Table of electron affinity, ionisation energy and surface energy for films with (100) faces

The electron affinity, ionisation energy and surface energy of 11 films with (100) faces are collected here. Each value is the result of a calculation with PBE in Quantum ESPRESSO 7.5.

```
crystal           crystal structure    film  electron affinity (eV)  ionisation energy (eV)  surface energy (J/m²)
Al2GaInN4(100)                  I-4   4.6 Å                   4.087                   4.640                    2.2
GaInP2(100)                  Pmn2_1   6.1 Å                   4.324                   5.526                    0.6
KLaPdO3(100)                   C2/m  19.6 Å                   2.598                   2.893                    0.5
PdPtS2(100)                    P2/m   9.2 Å                   5.235                   5.416                    0.6
In2Se3(100)                    Imm2   8.3 Å                   4.414                   5.936                    0.3
CaLaAlO4(100)                  I4mm   9.3 Å                   1.722                   4.448                    1.2
Cs5Sr2BiSb2(100)               I4mm  12.0 Å                   2.018                   2.145                    0.2
Sr2ZrTiO6(100)                 I4/m   8.5 Å                   3.071                   5.954                    1.0
LaAl2BiO6(100)                I-42m  10.7 Å                   3.472                   6.078                    1.1
Al5As4P(100)                   Imm2   6.0 Å                   5.046                   5.360                    0.8
AgInTe2(100)                P-42_1m   3.7 Å                   4.460                   5.000                    0.2
```

The ionisation energy and the surface energy show no clear relation in this table. Taken as a group, the 4 crystals that contain aluminium have a mean surface energy of 1.3 J/m². The remaining crystals have a mean of 0.5 J/m².